The table below lists the maximum shift of a host atom and defect formation energy of 6 calcium interstitials, calculated with MACE-MPA-0 in MACE.

| crystal | crystal structure | defect | max. shift of a host atom (Å) | defect formation energy (eV) |
|---|---|---|---|---|
| CaBe2As2 | P-3m1 | Ca interstitial, cell of 46 atoms | 0.248 | 0.9 |
| CaTe | rock salt | Ca interstitial, cell of 33 atoms | 0.439 | 5.9 |
| SrCaSi | Pnma | Ca interstitial, cell of 25 atoms | 0.540 | 2.0 |
| CaTeO4 | I4_1/a | Ca interstitial, cell of 25 atoms | 1.117 | −2.8 |
| CaBe2Ge2 | P4/nmm | Ca interstitial, cell of 31 atoms | 1.319 | 4.1 |
| CaLiSb | P4/nmm | Ca interstitial, +1% biaxial strain in the (001) plane, cell of 25 atoms | 3.245 | 2.3 |

The Ca interstitial in CaTe has the highest defect formation energy, 5.9 eV, and the Ca interstitial in CaTeO4 the lowest, −2.8 eV. The defect formation energy does not follow the maximum shift of a host atom in any clear way here.

All defects here are neutral. Their energies assume that atoms are exchanged with the pure elements.